# Exercise: volume per atom and density across crystals that contain selenium

In this exercise we work with 16 crystals that contain selenium, whose volume per atom and density were computed at the PET-OMat-S+D3(BJ) level in UPET. Keep in mind that the mean atomic mass follows from the formula alone.

| crystal | structure | volume per atom (Å³) | density (g/cm³) | mean atomic mass (u) |
|---|---|---|---|---|
| W2MoSe2S4 | P3m1 | 18.31 | 7.56 | 83.31 |
| WSeS | R3m | 18.68 | 8.74 | 98.29 |
| Si4Se7S | P3m1 | 21.13 | 4.57 | 58.10 |
| Al4FeHgSe8 | F-43m | 21.80 | 5.42 | 71.15 |
| AlInSe3 | R-3c | 22.58 | 5.57 | 75.74 |
| InCuP2Se6 | P-31c | 22.91 | 5.18 | 71.41 |
| SnSeS | Pmn2_1 | 24.24 | 5.25 | 76.58 |
| GeSeS | I2_12_12_1 | 24.59 | 4.13 | 61.22 |
| Sb2As2Te3Se2S | C2/m | 26.50 | 6.05 | 96.62 |
| SbSe2 | C2/c | 27.21 | 5.69 | 93.23 |
| Sb2TeSeS | P2/m | 27.41 | 5.84 | 96.43 |
| HgSe | wurtzite | 29.56 | 7.85 | 139.78 |
| In4Te2SeS | Pm | 31.51 | 5.44 | 103.19 |
| Hg2TeSe | R3m | 32.35 | 7.80 | 151.94 |
| CsRbK2Se6 | Cm | 32.42 | 3.95 | 77.04 |
| Bi6Sb2Te10SeS | P1 | 32.50 | 7.37 | 144.22 |

The density ranges from 3.95 g/cm³ for CsRbK2Se6 up to 8.74 g/cm³ for WSeS. Next, set mean atomic mass against density. On the whole, the crystals with a higher mean atomic mass are those with a higher density. Compare In4Te2SeS with W2MoSe2S4. With 103.19 u against 83.31 u, In4Te2SeS has the higher mean atomic mass, and still its density is lower: 5.44 g/cm³ against 7.56 g/cm³. Since density is mean atomic mass over volume per atom, the volume term decides here. The atoms of In4Te2SeS occupy 31.51 Å³ each, those of W2MoSe2S4 only 18.31 Å³, so In4Te2SeS is the less dense of the two despite its heavier atoms. Likewise, compare CsRbK2Se6 with Al4FeHgSe8. The mean atomic mass of CsRbK2Se6 is higher (77.04 u versus 71.15 u), and still its density of 3.95 g/cm³ is lower than that of Al4FeHgSe8, which is 5.42 g/cm³. Comparing CsRbK2Se6 with Al4FeHgSe8, we see that CsRbK2Se6 has the heavier atoms and yet the lower density. This follows from the room they take up, 32.42 Å³ per atom against 21.80 Å³, because density is mean atomic mass over volume per atom. Both WSeS and Sb2TeSeS have close values of mean atomic mass (98.29 u and 96.43 u), yet WSeS has a density of 8.74 g/cm³ and Sb2TeSeS one of 5.84 g/cm³.